For 10 point defects in crystals that contain niobium, the defect formation energy, maximum shift of a host atom and outward shift of the neighbours were calculated with PET-MAD-S 1.6, using UPET 0.3.1. The results are given in the following table.

| crystal | crystal structure | defect | defect formation energy (eV) | max. shift of a host atom (Å) | mean outward shift of neighbours (Å) |
|---|---|---|---|---|---|
| NbVC | P3m1 | V vacancy, cell of 26 atoms | 4.19 | 0.1 | 0.08 |
| Nb7MoN8 | Pmm2 | Nb vacancy (site 5 of 5), cell of 31 atoms | 1.89 | 0.1 | 0.07 |
| Zr3HfNb2N6 | P-6m2 | Zr vacancy (site 1 of 2), cell of 47 atoms | 3.51 | 0.1 | 0.07 |
| NbMoAs2 | P-3m1 | As-on-Nb antisite (site 1 of 2), cell of 32 atoms | 3.36 | 0.4 | 0.05 |
| TiNbRu2 | Heusler | Nb vacancy, cell of 31 atoms | 1.62 | 0.1 | 0.04 |
| HfTaNb2C4 | P4mm | Hf-on-Ta antisite, cell of 32 atoms | -0.94 | 0.1 | 0.04 |
| Nb3Si | Pm-3n | Si vacancy, cell of 31 atoms | 2.65 | 0.0 | 0.02 |
| NbW3 | P4/mmm | Nb-on-W antisite (next to 8 W), cell of 32 atoms | 0.00 | 0.0 | 0.02 |
| TiTaNbO6 | C2/m | Ta-on-Ti antisite, cell of 36 atoms | 1.13 | 0.3 | -0.01 |
| Ti2TaNbSi8 | Cm | Si vacancy (site 5 of 6), cell of 23 atoms | 0.11 | 0.2 | -0.06 |

Crystals with a higher defect formation energy generally also had a larger outward shift of the neighbours. A comparison of the Ta-on-Ti antisite in TiTaNbO6 and the Hf-on-Ta antisite in HfTaNb2C4 gave a contrary result: the Ta-on-Ti antisite in TiTaNbO6 had a higher defect formation energy (1.13 eV, against -0.94 eV for the Hf-on-Ta antisite in HfTaNb2C4), but its outward shift of the neighbours was smaller (-0.01 Å, against 0.04 Å). Of the crystals in the table, the V vacancy in NbVC had the highest defect formation energy, at 4.19 eV, and the Hf-on-Ta antisite in HfTaNb2C4 the lowest, at -0.94 eV. Among the crystals in the table, 3 contain tantalum. Their mean defect formation energy was 0.10 eV, while that of the others was 2.46 eV. The defect energies were calculated for neutral defects, with atoms exchanged against the pure elements.